**Calculated density of states near the Fermi level, formation energy, volume per atom and density of crystals of three elements**

Using r2SCAN in VASP 6.6.1, density of states near the Fermi level, formation energy, volume per atom and density were calculated for 10 crystals of three elements, and the table gives the results.

\begin{tabular}{lrrrr}
\hline
crystal & DOS within 0.2 eV of the Fermi level (states/eV per atom) & formation energy (eV/atom) & volume per atom (Å³) & density (g/cm³) \\
\hline
ScWO4 (Cmmm) & 0.3 & -2.861 & 11.7 & 6.94 \\
LaMnO3 (cubic perovskite) & 0.1 & -3.025 & 11.9 & 6.78 \\
MoSiGe (I4mm) & 0.1 & -0.250 & 14.2 & 7.65 \\
TiNbSi4 (Amm2) & 0.4 & -0.470 & 14.5 & 4.82 \\
AgBiO3 (R-3) & 0.6 & -0.690 & 14.7 & 8.24 \\
HfPt4Ge (P-6m2) & 0.5 & -0.605 & 16.3 & 17.53 \\
ZrRu2Sn (Heusler) & 0.1 & -0.661 & 16.7 & 10.25 \\
ZrRuSb (P31m) & 0.4 & -0.641 & 19.2 & 9.07 \\
Ag2AuSn (P-6m2) & 0.3 & 0.108 & 19.5 & 11.30 \\
BaRh2Bi2 (I4/mmm) & 1.0 & -0.472 & 26.5 & 9.53 \\
\hline
\end{tabular}

The density and the volume per atom tend to rise together: a crystal whose density is higher usually has a larger volume per atom. Against the trend, the volume per atom of HfPt4Ge (16.3 Å³) is smaller than that of BaRh2Bi2 (26.5 Å³), even though the density of HfPt4Ge is higher, 17.53 g/cm³ against 9.53 g/cm³. Likewise, ScWO4 has a higher density than TiNbSi4 (6.94 g/cm³ vs. 4.82 g/cm³), and still the volume per atom of ScWO4, 11.7 Å³, is smaller than that of TiNbSi4, 14.5 Å³. The density follows from two numbers: the mean atomic mass in u and the volume per atom in Å³. Their ratio, multiplied by 1.6605, is the density in g/cm³. Of the crystals in the table, HfPt4Ge has the highest density, 17.53 g/cm³, and TiNbSi4 the lowest density, 4.82 g/cm³.